Formation energies for a set of crystals of space group Imm2 that contain platinum

Table contents: formation energies of 9 crystals of space group Imm2 that contain platinum, from PBE calculations performed with Quantum ESPRESSO. Mean atomic mass is determined by the formula and was not computed.

```
crystal        mean atomic mass (u)  formation energy (eV/atom)
FePdPt                        119.1                     -0.1734
MgHfFe2Pt2                    117.4                     -0.5334
FeNiPt                        103.2                     -0.1772
VNiPt                         101.6                     -0.4386
Al2CoPt2                      100.6                     -0.4854
La2AlPtSi2                     92.7                     -0.9010
Ca2MgPdPt                      81.2                     -0.7709
Al2CoPt                        77.0                     -0.7309
TiAl8Co4NiPt2                  59.3                     -0.5932
```

A higher formation energy is mostly accompanied by a higher mean atomic mass. For TiAl8Co4NiPt2 and La2AlPtSi2 the trend does not hold: TiAl8Co4NiPt2 has the higher formation energy (-0.5932 eV/atom, -0.9010 eV/atom for La2AlPtSi2), and its mean atomic mass of 59.3 u is lower than the 92.7 u of La2AlPtSi2.